### Volume per atom and density for a set of crystals of space group P4/mmm that contain oxygen

Using UPET with PET-OMat-S, the volume per atom and density were calculated for 14 crystals of space group P4/mmm that contain oxygen, and the table below gives the values. As for the mean atomic mass, it follows from the formula rather than from the calculations.

```
crystal     volume per atom (Å³)  density (g/cm³)  mean atomic mass (u)
NbAlPb2O6                 12.670            8.260                  63.0
TiNbPb2O6                 13.268            8.149                  65.1
EuTa2O6                   14.020            8.025                  67.8
ScVPb2O6                  13.014            7.736                  60.6
LaTi2BiO6                 12.552            7.139                  54.0
Ba2VInO6                  14.248            6.251                  53.6
Ba3ZrTi2O9                13.849            5.939                  49.5
SrLaFe2O5                 13.642            5.656                  46.5
BaSr2Ti3O9                12.546            5.296                  40.0
Sr2TiNbO6                 13.022            5.254                  41.2
SrGaNO2                   12.879            5.244                  40.7
BaSc2SnO6                 14.226            5.159                  44.2
CaRuSeO2                  16.314            5.132                  50.4
MgCoO2                    10.032            4.769                  28.8
```

With 8.260 g/cm³, NbAlPb2O6 shows the highest density of the set, whereas MgCoO2, at 4.769 g/cm³, shows the lowest density. A tendency can be seen for the density to be higher in crystals whose mean atomic mass is higher. CaRuSeO2 and BaSr2Ti3O9 run against this tendency: the mean atomic mass of CaRuSeO2 is higher (50.4 u against 40.0 u), yet its density is lower (5.132 g/cm³ against 5.296 g/cm³). Since density is mean atomic mass divided by volume per atom, heavier atoms can be offset by a larger volume. This is what happens for CaRuSeO2, whose volume per atom is 16.314 Å³ against 12.546 Å³ for BaSr2Ti3O9, which makes CaRuSeO2 the less dense crystal. A mean density of 8.048 g/cm³ is found for the 3 crystals that contain lead, compared with 5.806 g/cm³ for the others.